The lattice parameter a and net spin moment per atom of 6 crystals with the half-Heusler structure were computed at the PBEsol level with Quantum ESPRESSO. The table below collects the results.

| crystal | a (Å) | net moment per atom (μB) |
|---|---|---|
| VNiSi | 5.421 | 0.29 |
| VNiP | 5.378 | 0.59 |
| VNiSb | 5.815 | 0.66 |
| MnPtSi | 5.738 | 1.01 |
| TiVSi | 5.931 | 1.14 |
| MnPtSb | 6.140 | 1.34 |

As a tendency, the lattice parameter a was larger for crystals with a larger net spin moment per atom. One exception was VNiP: its net spin moment per atom was larger than that of VNiSi (0.59 μB against 0.29 μB), yet its lattice parameter a was smaller (5.378 Å against 5.421 Å). Averaged over the 3 crystals that contain nickel, the lattice parameter a was 5.538 Å. For the remaining crystals the mean was 5.936 Å. At 6.140 Å, MnPtSb showed the largest lattice parameter a of the table. VNiP showed the smallest lattice parameter a, at 5.378 Å.